## The density of states near the Fermi level and formation energy of crystals of space group P2_1/m, as calculated

Below, the density of states near the Fermi level and formation energy are listed for 14 crystals of space group P2_1/m. These values were obtained from calculations with PBE in VASP 6.6.1. The column with the mean atomic mass is given by the formula alone and is not a calculated result.

| crystal | DOS within 0.2 eV of the Fermi level (states/eV per atom) | mean atomic mass (u) | formation energy (eV/atom) |
|---|---|---|---|
| CaSb2 | 0.336 | 94.53 | −0.61 |
| WMo | 0.538 | 139.90 | 0.00 |
| Ni3Te2 | 0.878 | 86.26 | −0.18 |
| CdAg2Sn | 0.349 | 111.72 | 0.01 |
| Fe2TeO | 0.704 | 63.82 | −0.41 |
| Sn3Te2 | 0.352 | 122.27 | −0.08 |
| Nb2Se3 | 0.493 | 84.55 | −0.87 |
| ZrHfCoP | 0.786 | 89.91 | −0.94 |
| TiVSi2 | 0.685 | 38.74 | −0.58 |
| TiPdSi2 | 0.355 | 52.61 | −0.50 |
| HfNb | 1.376 | 135.70 | 0.06 |
| Zr2SiGe | 0.261 | 70.79 | −0.88 |
| TiTaSi2 | 0.532 | 71.25 | −0.61 |
| Zr2NiP | 0.744 | 68.03 | −1.02 |

When the crystals are compared by formation energy and by density of states near the Fermi level, no clear connection between the two is found.